### Crystals of space group R3m compared by band gaps

Using PBEsol+D3 in SIESTA, we obtained the band gaps of 7 crystals of space group R3m. The table shows them. Before these calculations, all structures had been relaxed with PBEsol. The column for mean atomic mass is derived from the formula rather than calculated.

| crystal | band gap (eV) | mean atomic mass (u) |
|---|---|---|
| Al2GaIn2Sb5 | 0.0 | 96.21 |
| Al2GaIn2As5 | 0.3 | 72.79 |
| Si4GeSn3C8 | 0.8 | 39.82 |
| Al2GaIn2N5 | 0.8 | 42.34 |
| Al2GaIn2P5 | 1.1 | 50.82 |
| GeSiC2 | 1.3 | 31.18 |
| Al4GaP5 | 1.4 | 33.25 |

The mean atomic mass largely runs against the band gap. Crystals with a larger band gap mostly show a lower mean atomic mass. Compare Al2GaIn2P5 with Si4GeSn3C8. The band gap of Al2GaIn2P5 is larger, at 1.1 eV against 0.8 eV. But its mean atomic mass is higher, at 50.82 u against 39.82 u. Band gaps from PBEsol+D3 are usually smaller than measured ones. Whether every crystal here can be made is not settled by these calculations. Some are hypothetical.